# Results for films that contain germanium: electron affinity, minimum direct gap and ionisation energy

Here we have 11 films that contain germanium. Their electron affinity, minimum direct gap and ionisation energy were computed with PBEsol, using CP2K. The geometries come from an earlier relaxation with PBE.

\begin{tabular}{lrrrrr}
\hline
crystal & crystal structure & film & electron affinity (eV) & minimum direct gap (eV) & ionisation energy (eV) \\
\hline
ZnGeN2(11-20) & R3m & 8.1 Å & 5.2 & 0.424 & 5.56 \\
GePb3C2(11-20) & P3m1 & 4.0 Å & 4.2 & 0.648 & 4.66 \\
Sc2GeTe3Se(010) & Imm2 & 8.8 Å & 4.0 & 0.651 & 4.48 \\
Si4GeC3(010) & Cm & 8.1 Å & 4.4 & 0.836 & 4.92 \\
Si2Ge3Sn(11-20) & P3m1 & 8.2 Å, H-capped & 3.2 & 1.106 & 4.25 \\
Sc2GeTe4(100) & I-4m2 & 5.9 Å & 4.4 & 1.146 & 5.12 \\
HfGeO4(010) & Cmmm & 13.4 Å & 6.3 & 1.180 & 7.45 \\
Ge3Sn(11-20) & R3m & 6.4 Å, H-capped & 3.7 & 1.196 & 4.61 \\
SiGeO4(010) & Cc & 8.9 Å & 5.7 & 1.260 & 6.91 \\
Si4GeSn(100) & Imm2 & 4.0 Å, H-capped & 3.3 & 1.463 & 4.76 \\
Si2GeN4(010) & P2\_1/m & 6.0 Å & 4.8 & 1.515 & 6.35 \\
\hline
\end{tabular}

The ionisation energy runs from 4.25 eV for Si2Ge3Sn(11-20) up to 7.45 eV for HfGeO4(010). The ionisation energy and the electron affinity tend to go up together: where the ionisation energy is higher, the electron affinity is mostly larger as well. The tendency does not hold for Si4GeSn(100) compared with Sc2GeTe3Se(010). Although the ionisation energy of Si4GeSn(100) is higher, at 4.76 eV against 4.48 eV, its electron affinity of 3.3 eV is smaller than the 4.0 eV of Sc2GeTe3Se(010). Averaged over the 3 crystals that contain tin, the ionisation energy is 4.54 eV, compared with 5.68 eV for the rest.